We look at 13 point defects in crystals that contain platinum. Their change in volume per atom and distance to the site's neighbours were calculated with PBE. The code was Quantum ESPRESSO.

```
crystal   crystal structure                                           defect  change in volume (%)  mean distance to neighbours (Å)
PdPt                 P4/mmm  25% Pb, −0.5% biaxial strain in the (001) plane                 4.420                             2.83
CaPtB2O6                R-3                                           25% Si                 3.663                             1.62
Ni7Pt                 Fm-3m                       Pd-doped, cell of 32 atoms                 1.158                             2.60
ScPt3            Cu3Au type                        Y-doped, cell of 32 atoms                 1.158                             2.88
MnPtSb         half-Heusler                       Pb-doped, cell of 24 atoms                 0.570                             2.77
InCuPt2              P4/mmm                                           25% Sn                 0.296                             2.82
Pt                      hcp                       Pd-doped, cell of 36 atoms                −0.080                             2.81
BaPt5                P6/mmm                                         3.33% Zn                −0.127                             2.69
BaPtP                 P2_13                                          12.5% K                −0.478                             3.69
NaLiPt4               F-43m                       Ag-doped, cell of 24 atoms                −0.483                             3.11
Na2PtO3                Fddd                       Ga-doped, cell of 24 atoms                −0.744                             2.07
In3Pt2Sn                R3m                                         8.33% Ag                −0.993                             2.84
TiPtSi         half-Heusler                       Co-doped, cell of 24 atoms                −1.909                             2.43
```

There is no clear link between distance to the site's neighbours and change in volume per atom in these data. PdPt with 25% Pb and InCuPt2 with 25% Sn have nearly the same distance to the site's neighbours: 2.83 Å and 2.82 Å. Their change in volume per atom differs clearly: 4.420 % against 0.296 %.